**Calculated volume per atom, maximum zone-centre phonon frequency without LO shift and minimum optical phonon frequency of crystals of space group F-43m**

Calculations with optB88-vdW in SIESTA provided the volume per atom, maximum zone-centre phonon frequency without LO shift and minimum optical phonon frequency for the 6 crystals of space group F-43m in the following table.

```
crystal,volume per atom (Å³),"max. phonon at Γ, no LO shift (cm⁻¹)",min. optical phonon at Γ (cm⁻¹)
LiMgAuSn,18.952,327.7,104.32
LiMgPdSn,17.451,353.9,121.38
MgCuPdSn,16.921,250.3,78.51
Li2GaPt,14.134,447.7,139.14
KSrZrNbO6,13.749,859.2,-99.87
Li2GaRh,13.598,421.2,172.48
```

On the whole, the volume per atom runs against the maximum zone-centre phonon frequency without LO shift, with a higher maximum zone-centre phonon frequency without LO shift usually accompanied by a smaller volume per atom. One case against the tendency: LiMgAuSn, with a higher maximum zone-centre phonon frequency without LO shift than MgCuPdSn (327.7 cm⁻¹ against 250.3 cm⁻¹), has a volume per atom of 18.952 Å³, which is larger than the 16.921 Å³ of MgCuPdSn. Of all entries, LiMgAuSn has the largest volume per atom (18.952 Å³) and Li2GaRh the smallest (13.598 Å³). Imaginary phonon frequencies appear in the table as negative values, and their presence means that the structure is not stable in this form. Calculations of this kind do not show whether all of these crystals can be made. Some of them exist only on paper.